Crystals that contain arsenic: band gap on the k-point mesh and maximum atomic spin moment

The table below gives the band gap on the k-point mesh and maximum atomic spin moment of 11 crystals that contain arsenic, calculated with PBE+U in VASP. Gaps under 0.1 eV are given as zero. The mean atomic mass comes from the formula of each crystal rather than from the calculations.

| crystal | structure | gap on the k-point mesh (eV) | max. spin moment of an atom (μB) | mean atomic mass (u) |
|---|---|---|---|---|
| LiNiAsO4 | Pnma | 3.1 | 1.80 | 29.22 |
| Rb2NiAs2O7 | P2_12_12 | 3.0 | 1.81 | 40.96 |
| TlCoAsO4 | C2/c | 2.2 | 2.69 | 57.46 |
| Fe2As2O7 | C2/m | 1.6 | 3.75 | 33.96 |
| Y2CoAsO7 | Imma | 1.4 | 3.06 | 38.51 |
| Ca9EuMg5As10 | Cm | 0.9 | 6.74 | 55.34 |
| NiCuAs2O7 | P2_1 | 0.6 | 1.80 | 34.92 |
| FeCo2As2O9 | I4cm | 0.1 | 3.69 | 33.40 |
| Sr2GdAs2P4 | P2_1/c | 0.0 | 6.98 | 67.36 |
| BaEuSi4As4 | P4_2mc | 0.0 | 6.75 | 70.13 |
| Li6Eu6As17 | I-43m | 0.0 | 6.71 | 76.80 |

Compare Rb2NiAs2O7 (maximum atomic spin moment 1.81 μB, band gap on the k-point mesh 3.0 eV) with NiCuAs2O7 (maximum atomic spin moment 1.80 μB, band gap on the k-point mesh 0.6 eV): the first property is nearly equal, the second is not. In most cases, a crystal whose maximum atomic spin moment is larger has a smaller band gap on the k-point mesh.

Compare Fe2As2O7 with NiCuAs2O7: the maximum atomic spin moment is 3.75 μB for Fe2As2O7 and 1.80 μB for NiCuAs2O7, so Fe2As2O7 has the larger maximum atomic spin moment. Its band gap on the k-point mesh, however, is larger, 1.6 eV against 0.6 eV. Taking only the 7 crystals that contain oxygen, the maximum atomic spin moment averages 2.66 μB. The remaining crystals average 6.79 μB.